## Mean nearest-neighbour distance and minimum direct gap for crystals of space group P3m1, as calculated

For 9 crystals of space group P3m1, the table gives the mean nearest-neighbour distance and minimum direct gap. These are calculated values, obtained with PBE in the unnamed plane-wave code. The mean atomic mass is not a result of the calculations. It follows directly from the formula of each crystal.

```
crystal	mean nearest-neighbour distance (Å)	minimum direct gap (eV)	mean atomic mass (u)
ZnPbSe2	2.61	1.33	107.63
MgCd2O3	2.10	0.32	49.52
Zn5CdS6	2.37	1.58	52.64
Ga2InN3	1.99	0.35	49.38
GaBP2	2.09	0.95	35.62
Al3Ga2InN6	1.94	1.27	34.94
Zn5CdSe6	2.50	0.82	76.09
Zn2Cd4TeS5	2.49	0.26	72.36
Ga2InP3	2.41	0.78	57.86
```

The mean nearest-neighbour distance ranges from 1.94 Å for Al3Ga2InN6 up to 2.61 Å for ZnPbSe2. There is a tendency for the mean nearest-neighbour distance and the mean atomic mass to rise together: crystals with a larger mean nearest-neighbour distance usually have a higher mean atomic mass. GaBP2 and Ga2InN3 go against this. Although GaBP2 has the larger mean nearest-neighbour distance of the two (2.09 Å and 1.99 Å), its mean atomic mass of 35.62 u is lower than the 49.38 u of Ga2InN3.